Below are 11 crystals of space group C2/m with their minimum direct gaps, as calculated in GPAW with HSE06@PBE. We relaxed the structures with PBE+D3(BJ) first and then ran the calculations on them. The mean atomic mass is simply derived from the formula, so it does not depend on the calculations.

| crystal | mean atomic mass (u) | minimum direct gap (eV) |
|---|---|---|
| As2S3 | 49 | 1.60 |
| MgZnCl4 | 39 | 5.91 |
| HfPtS4 | 84 | 1.68 |
| AlBr3 | 67 | 4.86 |
| InSbS3 | 67 | 1.94 |
| Sn3Se2S4 | 71 | 1.72 |
| GaIn2Se3 | 89 | 1.66 |
| HfSnSe4 | 102 | 1.50 |
| CaCdCl4 | 49 | 5.14 |
| SbSeS | 78 | 1.44 |
| WTeSe | 130 | 1.45 |

There is a rough trend that the mean atomic mass is lower where the minimum direct gap is larger. The trend breaks for Sn3Se2S4 and As2S3. Sn3Se2S4 has a minimum direct gap of 1.72 eV and As2S3 one of 1.60 eV, yet the mean atomic mass is 71 u for Sn3Se2S4 and 49 u for As2S3, so higher for Sn3Se2S4. Looking at the 5 crystals that contain selenium, their minimum direct gap averages 1.55 eV. The other crystals average 3.52 eV.